**Crystals of space group C2/c that contain nitrogen: mean nearest-neighbour distance, band gap and effective electron mass**

VASP calculations at the PBEsol level gave the mean nearest-neighbour distance, band gap and effective electron mass of the 8 crystals of space group C2/c that contain nitrogen listed here.

```
crystal      mean nearest-neighbour distance (Å)  band gap (eV)  electron mass (mₑ)
AlIn2N3                                   2.1403           0.93               0.139
YSc2In2N5                                 2.2482           1.51               0.697
YGa2N3                                    2.0844           1.70               0.176
ScAlInN3                                  2.1215           1.90               0.619
Hf2N2O                                    2.0749           2.00               0.691
Mg3Al2N4                                  1.9759           2.78               0.271
ZnAg2C4S4N4                               1.5268           3.02               1.221
SrC2N2O2                                  1.4013           5.14               0.641
```

Band gap and mean nearest-neighbour distance mostly move in opposite directions here. One exception: YSc2In2N5 has a larger band gap than AlIn2N3 (1.51 eV against 0.93 eV), while its mean nearest-neighbour distance is larger (2.2482 Å against 2.1403 Å). YSc2In2N5 has the largest mean nearest-neighbour distance in the table (2.2482 Å), and SrC2N2O2 has the smallest (1.4013 Å).